# Table of formation energy and minimum direct gap for crystals of space group R3c

The table below lists the formation energy and minimum direct gap of 12 crystals of space group R3c, as calculated with PBEsol in CP2K 2026.2.

| crystal | formation energy (eV/atom) | minimum direct gap (eV) |
|---|---|---|
| ScAlO3 | -3.343 | 4.853 |
| LuAlO3 | -3.333 | 5.079 |
| MgHfO3 | -3.288 | 5.226 |
| MgTiO3 | -2.995 | 3.638 |
| LiTaO3 | -2.864 | 3.886 |
| LiNbO3 | -2.619 | 3.508 |
| LaBiO3 | -2.213 | 3.126 |
| AlBiO3 | -2.046 | 2.658 |
| GaInO3 | -1.724 | 1.643 |
| MgPbO3 | -1.612 | 1.146 |
| ZnGeO3 | -1.520 | 1.240 |
| BiFeO3 | -1.243 | 1.022 |

The minimum direct gap is largest for MgHfO3, at 5.226 eV, and smallest for BiFeO3, at 1.022 eV. As the formation energy increases, the minimum direct gap mostly decreases. Compare MgHfO3 with ScAlO3. The formation energy is higher for MgHfO3 (-3.288 eV/atom, against -3.343 eV/atom), while the minimum direct gap of MgHfO3 is larger (5.226 eV, against 4.853 eV). Separating the 3 crystals that contain aluminium from the others gives mean minimum direct gaps of 4.197 eV and 2.715 eV, respectively.